Calculations with WC, carried out in FLEUR, give the densities of states near the Fermi level of the 8 crystals of space group R3m listed below. Structural relaxation had already been done with PBEsol, and the calculations use those structures. As for the mean atomic mass, it follows from the formula rather than from the calculations.

```
crystal,mean atomic mass (u),DOS within 0.2 eV of the Fermi level (states/eV per atom)
SrAg4BiSb,121.4,0.19
SrAg4BiP,108.4,0.20
HfTiN2,63.6,0.38
InBiSbAs,130.1,0.57
HfMoSiN,79.1,0.74
Pt4Si3Ge,117.2,0.24
In3Au2Sb,143.4,0.37
Zr2Hf2CN3,74.2,0.28
```

At one end of the range lies HfMoSiN, with a density of states near the Fermi level of 0.74 states/eV per atom. At the other lies SrAg4BiSb, with 0.19 states/eV per atom. Here, density of states near the Fermi level and mean atomic mass vary without any clear connection between them.